The table below lists the lattice parameter c and formation energy of 6 crystals of space group Cmcm that contain oxygen. All values were calculated with vdW-DF-cx in SIESTA.

\begin{tabular}{lrr}
\hline
crystal & c (Å) & formation energy (eV/atom) \\
\hline
TaNbO5 & 7.458 & -2.71 \\
NaNbSe2O7 & 7.359 & -1.55 \\
LiNbSe2O7 & 7.290 & -1.53 \\
NbAgSe2O7 & 7.348 & -1.25 \\
NbCuSe2O7 & 7.249 & -1.21 \\
NbAuSe2O7 & 7.342 & -1.11 \\
\hline
\end{tabular}

At −1.11 eV/atom, the formation energy of NbAuSe2O7 is the highest in this set, while TaNbO5 has the lowest formation energy, −2.71 eV/atom. In this table, a larger lattice parameter c mostly goes along with a lower formation energy. This does not hold for NbAgSe2O7 and LiNbSe2O7. Although NbAgSe2O7 has the larger lattice parameter c of the two (7.348 Å against 7.290 Å), its formation energy is higher, at −1.25 eV/atom against −1.53 eV/atom. The series NbCuSe2O7 −1.21 eV/atom, NbAgSe2O7 −1.25 eV/atom, NbAuSe2O7 −1.11 eV/atom differs only in one element, taken further down the same group each time. Along it, the formation energy does not change in one direction throughout.